Table of maximum shift of a host atom, outward shift of the neighbours and defect formation energy for point defects in crystals that contain titanium

Listed below are 8 point defects in crystals that contain titanium with their maximum shift of a host atom, outward shift of the neighbours and defect formation energy. All values were computed with SevenNet-l3i5 using SevenNet.

```
crystal     crystal structure                                               defect  max. shift of a host atom (Å)  mean outward shift of neighbours (Å)  defect formation energy (eV)
TiNbCo4                 F-43m                  Co-on-Nb antisite, cell of 24 atoms                          0.211                                  -0.1                          0.61
Ti3TlN                  Pm-3m                         Tl vacancy, cell of 34 atoms                          0.047                                   0.0                          1.40
Ti3IrSi4               Pmc2_1           Ti vacancy (site 3 of 3), cell of 31 atoms                          0.415                                  -0.2                          2.29
Sr2ZrTiO6                I4/m                  Ti-on-Sr antisite, cell of 30 atoms                          0.811                                  -0.1                          2.65
TiIrO4                P-42_1m                         Ir vacancy, cell of 23 atoms                          0.227                                   0.1                          2.95
ZrTiN2                 P4/mmm  N vacancy (next to 2 Ti and 4 Zr), cell of 31 atoms                          0.009                                   0.0                          3.00
Ti2SnPb3O9               Cmm2           O vacancy (next to 2 Ti), cell of 29 atoms                          0.303                                   0.2                          4.70
TiO2                     Pbcn                          O vacancy, cell of 23 atoms                          0.280                                   0.2                          4.92
```

Where the defect formation energy is higher, the outward shift of the neighbours is mostly larger too. The Ti-on-Sr antisite in Sr2ZrTiO6 and the Tl vacancy in Ti3TlN depart from this. The Ti-on-Sr antisite in Sr2ZrTiO6 has the higher defect formation energy (2.65 eV against 1.40 eV), yet its outward shift of the neighbours is smaller (-0.1 Å against 0.0 Å). Averaged over the 4 crystals that contain oxygen, the defect formation energy is 3.81 eV. The remaining crystals average 1.82 eV. At the two ends of the range in defect formation energy stand the O vacancy in TiO2, with 4.92 eV, and the Co-on-Nb antisite in TiNbCo4, with 0.61 eV. The defects carry no charge. Atoms removed or added are exchanged with the pure elements.